This data set holds 10 crystals of space group Cm with their formation energy and effective hole mass, all calculated with PBEsol using GPAW.

```
crystal      formation energy (eV/atom)  hole mass (mₑ)
MgZn3CdO5                         -1.59           0.552
Al2InAs3                          -0.34           0.196
Zn4Pb4SeS7                        -0.60           0.664
Al5SbAs3P                         -0.38           0.351
CsRbK2Se6                         -0.80           1.363
Si5Ge7                             0.03           0.127
Mg2ZnHg2Te5                       -0.46           0.180
MgCd2HgTe4                        -0.43           0.163
ZnCd6Te6S                         -0.41           0.144
NaLuC4                             0.32           3.400
```

NaLuC4 came out with the largest effective hole mass (3.400 mₑ), while Si5Ge7 had the smallest (0.127 mₑ). Across these crystals, the effective hole mass and the formation energy varied without any clear relation to each other.

These calculations did not show whether all of these crystals can be made, and some of them exist only on paper.